This table reports calculated band gap and formation energy for 8 crystals of space group R3m. The calculations used PBEsol in Quantum ESPRESSO 7.5. The mean atomic mass is not a result of the calculations but follows directly from the chemical formula.

| crystal | band gap (eV) | formation energy (eV/atom) | mean atomic mass (u) |
|---|---|---|---|
| GeSnPb3C3 | 0.000 | 1.10 | 106 |
| ZnBe2Cd2Te5 | 1.215 | -0.29 | 95 |
| AlGa4As2P3 | 1.208 | -0.39 | 55 |
| GePb4TeSe4 | 0.243 | -0.44 | 134 |
| Co2NiRu2Si10 | 0.000 | -0.46 | 44 |
| HfNb4C2N3 | 0.000 | -1.12 | 62 |
| Ti2SiN | 0.000 | -1.37 | 34 |
| Sr3CaAl6O13 | 3.485 | -3.05 | 29 |

The table reveals no consistent connection between band gap and mean atomic mass.